Listed below are 12 crystals of space group Cm with their effective hole mass and effective electron mass, all calculated with r2SCAN using the unnamed code.

| crystal | hole mass (mₑ) | electron mass (mₑ) |
|---|---|---|
| Ga3InSbAs3 | 0.064 | 0.028 |
| AlGaIn2Sb3As | 0.079 | 0.037 |
| ZnHgSe2 | 0.137 | 0.048 |
| MgHg5S6 | 0.165 | 0.056 |
| Al3InSbAs3 | 0.214 | 0.107 |
| GaB5Sb2As4 | 0.238 | 0.352 |
| Zn2CdTe2Se | 0.243 | 0.106 |
| AlGaInP3 | 0.277 | 0.281 |
| GaCd2AgSeS3 | 0.462 | 0.147 |
| Al2Ga3InN6 | 0.658 | 0.214 |
| K2Na2H4Se3S | 0.903 | 0.357 |
| Cs4GeSnICl11 | 1.376 | 0.598 |

The largest effective electron mass in the table belongs to Cs4GeSnICl11, at 0.598 mₑ, and the smallest to Ga3InSbAs3, at 0.028 mₑ. A larger effective hole mass mostly goes with a larger effective electron mass in this table. GaCd2AgSeS3 and GaB5Sb2As4 are one exception to this tendency: GaCd2AgSeS3 has the larger effective hole mass (0.462 mₑ against 0.238 mₑ), yet its effective electron mass is smaller (0.147 mₑ against 0.352 mₑ).